Films that contain cobalt compared by density of states near the Fermi level, work function and net spin moment per atom

Below, density of states near the Fermi level, work function and net spin moment per atom for 13 films that contain cobalt. All of it was calculated in SIESTA at the AM05 level. The atoms sit where a prior PBEsol relaxation put them.

| crystal | crystal structure | film | DOS within 0.2 eV of the Fermi level (states/eV per atom) | work function (eV) | net moment per atom (μB) |
|---|---|---|---|---|---|
| VAlFeCo(110) | F-43m | 8.0 Å | 0.82 | 4.463 | 0.02 |
| Al2Co(11-20) | P-3m1 | 6.9 Å | 0.86 | 3.879 | 0.25 |
| AlCoRh2(100) | – | 8 Å, Al at the surface | 1.15 | 4.713 | 0.53 |
| CoCu(11-20) | R-3m | 8.6 Å | 1.06 | 4.263 | 0.81 |
| CoRu(001) | – | 8 Å, Ru at the surface | 1.73 | 5.253 | 0.91 |
| MnCo2Ni2CuPt2(110) | – | 8 Å, Cu at the surface | 1.15 | 4.896 | 1.10 |
| CoNi(10-10) | R-3m | 4.2 Å | 1.43 | 4.343 | 1.23 |
| Co2Ni(110) | I4/mmm | 8.6 Å | 1.32 | 4.508 | 1.35 |
| FeCo2Ni3(110) | P4mm | 6.9 Å | 1.27 | 4.439 | 1.36 |
| Co5Pd(110) | P4/mmm | 5.4 Å | 1.47 | 4.584 | 1.53 |
| MnCoNiPt(110) | – | 8 Å, Mn at the surface | 1.16 | 4.700 | 1.56 |
| FeCo(010) | P2_1/m | 11.8 Å | 1.00 | 4.676 | 2.20 |
| Fe2Co(010) | Fmmm | 6.0 Å | 0.89 | 4.633 | 2.32 |

There is no clear pattern between net spin moment per atom and work function across these crystals. Averaged over the 3 crystals that contain aluminium, the net spin moment per atom is 0.27 μB, against 1.44 μB for the rest. The net spin moment per atom spans from VAlFeCo(110), at 0.02 μB, to Fe2Co(010), at 2.32 μB.